The table below lists the band gaps of 19 crystals that contain sulfur, calculated with HSE06@PBE in GPAW. The structures used here come from an earlier relaxation with PBEsol, a different method. Unlike the other columns, the mean atomic mass comes from the chemical formula, not from the calculations. Calculations like these do not tell us whether all of these crystals can be made. Some of them exist only on paper.

| crystal | structure | band gap (eV) | mean atomic mass (u) |
|---|---|---|---|
| Na3AsS3 | R3c | 3.0 | 34 |
| La4SeSO12 | C2 | 5.6 | 48 |
| Cd3SeS2 | Cm | 1.8 | 80 |
| Zn3CdTeS3 | R3m | 1.0 | 67 |
| Cd2HgS3 | Imm2 | 1.5 | 87 |
| MgZn3S4 | P3m1 | 3.6 | 44 |
| KGaTeS | R3m | 1.6 | 67 |
| Zn2Be2Te2SeS | P3m1 | 1.9 | 64 |
| Pb2P2S7 | C2 | 2.4 | 64 |
| MgCd2Te2S | I-4m2 | 1.9 | 89 |
| BaMgSO | R3m | 3.7 | 52 |
| Mg6SeS5 | P31m | 4.3 | 32 |
| AgBi2S3Cl | P2_1/m | 1.4 | 94 |
| Cd4TeS3 | Cm | 1.2 | 84 |
| Pt4Se3S5 | Cm | 1.4 | 98 |
| Li2SO4 | Cmcm | 8.2 | 16 |
| MgZn2S3 | Pmn2_1 | 3.6 | 42 |
| ZnSnS2 | Pm | 1.0 | 62 |
| RbLaS2 | R-3m | 3.6 | 72 |

Take the 3 crystals that contain oxygen. Their mean band gap is 5.8 eV, against 2.2 eV for the others. Compare the band gap and mean atomic mass columns: a larger band gap tends to go with a lower mean atomic mass. ZnSnS2 and MgCd2Te2S break the rule: MgCd2Te2S has a larger band gap (1.9 eV against 1.0 eV) and still a higher mean atomic mass (89 u against 62 u). Cd2HgS3 and Zn3CdTeS3 also break the trend. Of the two, Cd2HgS3 has the larger band gap, 1.5 eV compared with 1.0 eV, yet its mean atomic mass, 87 u, is higher than that of Zn3CdTeS3, 67 u.